Minimum direct gaps of crystals of three elements

For 14 crystals of three elements, the minimum direct gaps were calculated with G0W0@PBE, using VASP 6.6.1. The results are given in the following table. The crystal structures had been relaxed beforehand with LDA. The mean atomic mass required no calculation of the crystal and was obtained from the formula alone.

```
crystal,structure,minimum direct gap (eV),mean atomic mass (u)
AlTlSe2,I4/mcm,0.965,97.3
Cd3SeS2,P3m1,1.495,80.1
Cs2TeCl6,Fm-3m,4.193,67.3
SiSn3C4,P-43m,2.280,54.0
ScInN2,P3m1,2.312,46.9
GaInO3,P6_3/mmc,3.438,46.5
Sc2InN3,P3m1,2.567,41.1
YAlN2,P-6m2,1.387,36.0
SnSiO4,I4_1md,4.716,35.1
YAl3O6,R3,7.490,26.6
TiOF2,P4/mmm,4.229,25.5
MgSiN2,R3m,3.388,20.1
LiAlO2,R-3m,9.820,16.5
H4NF,P6_3mc,10.056,6.2
```

Among these crystals, AlTlSe2 had the smallest minimum direct gap (0.965 eV) and H4NF the largest (10.056 eV). In most cases, a higher mean atomic mass was accompanied by a smaller minimum direct gap. This did not hold for Cs2TeCl6 and YAlN2. The mean atomic mass of Cs2TeCl6, 67.3 u, exceeded that of YAlN2, 36.0 u, but the minimum direct gap of Cs2TeCl6 was larger, at 4.193 eV against 1.387 eV. For the rest of the table the mean minimum direct gap was 3.183 eV, whereas for the 5 crystals that contain oxygen it was 5.939 eV.